Table contents: elastic constant C33 and minimum optical phonon frequency of 9 crystals that contain antimony, from rVV10 calculations performed with the unnamed code.

| crystal | C33 (GPa) | min. optical phonon at Γ (cm⁻¹) |
|---|---|---|
| GeBiSbTe4 (R-3m) | 46 | -25.1 |
| Bi5SbTe7Se2 (P3m1) | 44 | 15.3 |
| Ga4BiSb3 (I4mm) | 26 | 41.9 |
| Bi2Sb2S3 (R-3m) | 42 | 29.1 |
| SnSb2Te2Se2 (R3m) | 41 | 32.8 |
| SiSbTe3 (R-3) | 31 | 35.1 |
| BiSbTeSe2 (R3m) | 47 | 45.5 |
| Sc2GeSb2Te7 (P3m1) | 56 | 18.4 |
| ScSbTe2Se (R3m) | 49 | 46.8 |

Minimum optical phonon frequency and elastic constant C33 show no systematic correlation here.

Convention: imaginary phonon frequencies appear as negative numbers in the table. Any such value signals that the structure is not stable as given.